### Calculated maximum shift of a host atom, outward shift of the neighbours, density of states near the Fermi level and defect formation energy for bismuth vacancies

For 7 bismuth vacancies, we calculated the maximum shift of a host atom, outward shift of the neighbours, density of states near the Fermi level and defect formation energy with PBEsol in the unnamed code, and the results are listed in the table.

```json
[
  {"crystal": "Mg2BiO4", "crystal structure": "spinel", "defect": "Bi vacancy, cell of 27 atoms", "max. shift of a host atom (Å)": 0.27, "mean outward shift of neighbours (Å)": 0.263, "DOS within 0.4 eV of the Fermi level (states/eV per atom)": 0.33, "defect formation energy (eV)": 7.27},
  {"crystal": "IrBiO4", "crystal structure": "C2/c", "defect": "Bi vacancy, cell of 35 atoms", "max. shift of a host atom (Å)": 0.25, "mean outward shift of neighbours (Å)": -0.019, "DOS within 0.4 eV of the Fermi level (states/eV per atom)": 0.63, "defect formation energy (eV)": 4.48},
  {"crystal": "PtBi2", "crystal structure": "Pa-3", "defect": "Bi vacancy, cell of 23 atoms", "max. shift of a host atom (Å)": 0.40, "mean outward shift of neighbours (Å)": -0.067, "DOS within 0.4 eV of the Fermi level (states/eV per atom)": 0.44, "defect formation energy (eV)": 2.20},
  {"crystal": "TiNiBi2Se6", "crystal structure": "R3", "defect": "Bi vacancy (site 2 of 2), cell of 29 atoms", "max. shift of a host atom (Å)": 0.36, "mean outward shift of neighbours (Å)": -0.086, "DOS within 0.4 eV of the Fermi level (states/eV per atom)": 0.54, "defect formation energy (eV)": 1.92},
  {"crystal": "YBi", "crystal structure": "rock salt", "defect": "Bi vacancy, cell of 31 atoms", "max. shift of a host atom (Å)": 0.02, "mean outward shift of neighbours (Å)": 0.014, "DOS within 0.4 eV of the Fermi level (states/eV per atom)": 0.27, "defect formation energy (eV)": 1.04},
  {"crystal": "SnBi", "crystal structure": "Imm2", "defect": "Bi vacancy, +2.4% biaxial strain in the (100) plane, cell of 31 atoms", "max. shift of a host atom (Å)": 1.52, "mean outward shift of neighbours (Å)": -0.205, "DOS within 0.4 eV of the Fermi level (states/eV per atom)": 0.54, "defect formation energy (eV)": 0.77},
  {"crystal": "InAu3BiSb", "crystal structure": "P2_1/m", "defect": "Bi vacancy, cell of 23 atoms", "max. shift of a host atom (Å)": 0.37, "mean outward shift of neighbours (Å)": 0.091, "DOS within 0.4 eV of the Fermi level (states/eV per atom)": 0.41, "defect formation energy (eV)": 0.53}
]
```

The highest density of states near the Fermi level in the table belongs to the Bi vacancy in IrBiO4, at 0.63 states/eV per atom, and the lowest to the Bi vacancy in YBi, at 0.27 states/eV per atom. Compare outward shift of the neighbours and density of states near the Fermi level and you find that the larger the outward shift of the neighbours, the lower the density of states near the Fermi level, in most but not all cases. The tendency does not hold everywhere. Take the Bi vacancy in IrBiO4 and the Bi vacancy in TiNiBi2Se6: the Bi vacancy in IrBiO4 has the larger outward shift of the neighbours, -0.019 Å against -0.086 Å, but its density of states near the Fermi level of 0.63 states/eV per atom is higher than the 0.54 states/eV per atom of the Bi vacancy in TiNiBi2Se6. The defect energies assume neutral defects and atoms exchanged with the pure elements.